The table lists the elastic constant C13 and mean nearest-neighbour distance of 9 crystals that contain cobalt, all calculated with MACE-MPA-0 in MACE.

```
crystal       structure  C13 (GPa)  mean nearest-neighbour distance (Å)
Ta2NbCo9         P4/mmm        187                               2.5822
TaNb2Co8Mo          R3m        164                               2.4818
Co7Pd6Pt         P4/mmm        149                               2.6572
HfCoB             P-62m        141                               2.3236
Mn2Fe3CoNi4        P4mm        121                               2.5169
Ga2Fe3Co3Ag2       P4mm        103                               2.5711
Co2NiSi2           P3m1        102                               2.2859
InCoAgPd3          P3m1         80                               2.6978
CdCoAs           P4/nmm         70                               2.5365
```

Co2NiSi2 has the smallest mean nearest-neighbour distance of the set and InCoAgPd3 the largest, with 2.2859 Å and 2.6978 Å. In this set, the elastic constant C13 does not follow the mean nearest-neighbour distance in any recognizable way. Ta2NbCo9 and Ga2Fe3Co3Ag2 have nearly the same mean nearest-neighbour distance, 2.5822 Å and 2.5711 Å, but their elastic constant C13 differs clearly: 187 GPa against 103 GPa.